We calculated the surface energy and mean nearest-neighbour distance of 13 films that contain mercury with PET-MAD-S 1.6, running UPET 0.3.1, and the values are set out in the table below.

| crystal | crystal structure | film | surface energy (J/m²) | mean nearest-neighbour distance (Å) |
|---|---|---|---|---|
| MgHg2SeS2(100) | I-4m2 | 4.2 Å | 0.295 | 2.454 |
| CdHg4Se5(100) | I-4m2 | 6.6 Å | 0.276 | 2.623 |
| Cd2HgTe2Se(11-20) | P3m1 | 6.7 Å | 0.278 | 2.703 |
| ZnCdHgTe3(010) | Imm2 | 9.2 Å | 0.263 | 2.703 |
| Cd3HgTe3Se(11-20) | R3m | 9.1 Å | 0.248 | 2.729 |
| HgPt3(111) | Cu3Au type | 6.9 Å | 1.212 | 2.788 |
| Zn2Hg2SeS3(11-20) | P3m1 | 10.2 Å | 0.269 | 2.377 |
| Ag2HgSiTe4(100) | I-42m | 6.3 Å | 0.333 | 2.572 |
| CsYHgSe3(110) | Cmcm | 12.2 Å | 0.331 | 2.818 |
| Cd2HgTeS2(11-20) | P3m1 | 4.3 Å | 0.224 | 2.520 |
| Hg3SeS2(010) | Cm | 12.6 Å | 0.200 | 2.530 |
| Hg2TeSe(11-20) | P3m1 | 6.7 Å | 0.172 | 2.675 |
| ZnHgTeSe(11-20) | R3m | 8.6 Å | 0.275 | 2.515 |

The values of the mean nearest-neighbour distance were scattered without a clear pattern when set against the surface energy.